Results for crystals that contain titanium: mean nearest-neighbour distance and net spin moment per atom

This memo collects calculated mean nearest-neighbour distance and net spin moment per atom for 8 crystals that contain titanium. The calculations were run with PBE+D3(BJ) in VASP.

```json
[
  {"crystal": "TiPtTe4 (P2/m)", "mean nearest-neighbour distance (Å)": 2.7228, "net moment per atom (μB)": 0.036},
  {"crystal": "Ti2I3Cl3 (Amm2)", "mean nearest-neighbour distance (Å)": 2.5473, "net moment per atom (μB)": 0.040},
  {"crystal": "Ti2I3Cl3 (Pm)", "mean nearest-neighbour distance (Å)": 2.5389, "net moment per atom (μB)": 0.034},
  {"crystal": "TiIrBr6 (C2)", "mean nearest-neighbour distance (Å)": 2.5142, "net moment per atom (μB)": 0.125},
  {"crystal": "TiCl3 (P-31m)", "mean nearest-neighbour distance (Å)": 2.4104, "net moment per atom (μB)": 0.250},
  {"crystal": "TiNiCl6 (R3)", "mean nearest-neighbour distance (Å)": 2.3530, "net moment per atom (μB)": 0.250},
  {"crystal": "TiRhCl6 (C2)", "mean nearest-neighbour distance (Å)": 2.3359, "net moment per atom (μB)": 0.125},
  {"crystal": "TiAlO3 (P3m1)", "mean nearest-neighbour distance (Å)": 1.8549, "net moment per atom (μB)": 0.199}
]
```

At the upper end of the mean nearest-neighbour distance values is TiPtTe4, with 2.7228 Å. At the lower end is TiAlO3, with 1.8549 Å. The mean nearest-neighbour distance and the net spin moment per atom mostly move in opposite directions. A crystal with a larger mean nearest-neighbour distance usually has a smaller net spin moment per atom. Compare TiCl3 and TiRhCl6: the mean nearest-neighbour distance is larger for TiCl3 (2.4104 Å as opposed to 2.3359 Å), yet the net spin moment per atom of TiCl3 is larger, at 0.250 μB against 0.125 μB.